What follows is a table of longitudinal speed of sound, transverse speed of sound and mean nearest-neighbour distance for 9 crystals that contain vanadium, computed with SevenNet at the SevenNet-l3i5 level.

| crystal | structure | longitudinal speed of sound (km/s) | transverse speed of sound (km/s) | mean nearest-neighbour distance (Å) |
|---|---|---|---|---|
| NbVW2 | Cm | 4.9 | 2.005 | 2.695 |
| V6InSn | Pm-3 | 5.3 | 2.130 | 2.532 |
| Ta2VN3 | R32 | 5.9 | 3.232 | 2.190 |
| ZrVB2 | P4/mmm | 7.5 | 4.406 | 2.321 |
| VWN2 | Pmm2 | 6.6 | 2.945 | 2.123 |
| TaVCo6 | P-6m2 | 5.7 | 2.544 | 2.477 |
| Nb3V3As2 | R32 | 6.4 | 3.225 | 2.550 |
| VMo2C3 | P-6m2 | 8.6 | 4.563 | 2.159 |
| VAl3O6 | R-3 | 9.4 | 5.038 | 1.889 |

Among the crystals listed, the highest transverse speed of sound belongs to VAl3O6 (5.038 km/s) and the lowest transverse speed of sound to NbVW2 (2.005 km/s). As a rule, though not without exceptions, the crystals whose longitudinal speed of sound is higher are also those whose transverse speed of sound is higher. Set against Ta2VN3, VWN2 breaks the pattern: with 6.6 km/s its longitudinal speed of sound is higher than the 5.9 km/s of Ta2VN3, but with 2.945 km/s its transverse speed of sound is lower than the 3.232 km/s of Ta2VN3.